**Lattice parameter a and Debye temperature of crystals of the Cu3Au type from calculation**

For 7 crystals of the Cu3Au type, the following table gives the lattice parameter a and Debye temperature. These values come from calculations with PET-OMat-S, carried out in UPET 0.3.1.

```
crystal   a (Å)  elastic Debye temperature (K)
Zn3Ni    3.7447                            291
Pt3Ru    3.9287                            278
NiW3     3.9042                            263
TaPd3    3.9742                            231
AuPd3    3.9936                            225
Th3Na    5.0433                            161
GdTl3    4.8160                            151
```

Of all the crystals in the table, Zn3Ni has the highest Debye temperature, at 291 K, whereas GdTl3 has the lowest Debye temperature, at 151 K. As a tendency, the crystals whose lattice parameter a is larger show a lower Debye temperature, even if a few do not fit. A counterexample is provided by Pt3Ru, whose lattice parameter a of 3.9287 Å is larger than the 3.9042 Å of NiW3, while its Debye temperature (278 K) is nevertheless higher than the 263 K of NiW3.